# Calculated density, minimum direct gap and lattice parameter a for crystals of space group Pmm2 that contain germanium

We ran PBEsol calculations in CP2K 2026.2 for 6 crystals of space group Pmm2 that contain germanium. The table shows the resulting density, minimum direct gap and lattice parameter a. The mean atomic mass follows directly from each formula.

```
crystal,mean atomic mass (u),density (g/cm³),minimum direct gap (eV),a (Å)
ZrTiGe2O6,38.0,4.776,2.14,3.871
Zr2PdPtSiGe,97.4,8.541,1.02,4.307
Ti2PdPtSiGe,83.0,8.107,0.90,4.156
Hf2PdPtSiGe,126.5,11.296,0.97,4.283
ZrHf2GeO8,54.1,8.361,1.10,3.504
Si4Ge3Sn,56.1,3.993,0.30,4.043
```

A higher mean atomic mass mostly goes with a larger lattice parameter a here. Hf2PdPtSiGe and Zr2PdPtSiGe go against this tendency. Hf2PdPtSiGe has the higher mean atomic mass (126.5 u against 97.4 u), but its lattice parameter a is smaller (4.283 Å against 4.307 Å). In the series Ti2PdPtSiGe 4.156 Å, Zr2PdPtSiGe 4.307 Å, Hf2PdPtSiGe 4.283 Å, the lattice parameter a shows no steady trend.